Below are the volume per atom and density of 16 crystals that contain indium. All values come from SCAN calculations run in VASP.

\begin{tabular}{lrrr}
\hline
crystal & structure & volume per atom (Å³) & density (g/cm³) \\
\hline
Al2InN3 & Cm & 11.9 & 4.883 \\
Hf2InAgO6 & P4/mmm & 13.0 & 8.639 \\
Hf2InFe4As & R-3m & 13.6 & 11.745 \\
InNi2Sb & Heusler & 15.7 & 9.381 \\
Al3Ga2InP5N & Cm & 19.2 & 3.632 \\
InAg & P3m1 & 20.8 & 8.900 \\
Al2GaInP4 & Pm & 21.5 & 3.491 \\
InGe & CsCl type & 21.9 & 7.099 \\
InAs & P4/mmm & 23.2 & 6.799 \\
In2SeS2 & C2 & 23.3 & 5.307 \\
GaIn3P4 & Pm & 24.1 & 4.634 \\
Al2GaInSe6 & P-3m1 & 24.2 & 4.896 \\
In4TeSeS4 & P1 & 24.4 & 5.405 \\
GaInAs2 & Pmn2\_1 & 25.4 & 5.468 \\
InSb & P4/mmm & 28.4 & 6.928 \\
In2SbAs & P3m1 & 31.5 & 5.619 \\
\hline
\end{tabular}

In2SbAs has the largest volume per atom, 31.5 Å³, while Al2InN3 has the smallest, 11.9 Å³. The density and the volume per atom show no clear relation in this table. Dividing the mean atomic mass (in u) by the volume per atom (in Å³) and multiplying by 1.6605 gives the density in g/cm³. Al2InN3 and Al2GaInSe6 show that a similar density need not mean a similar volume per atom. The densities are 4.883 g/cm³ and 4.896 g/cm³, the volumes per atom 11.9 Å³ and 24.2 Å³.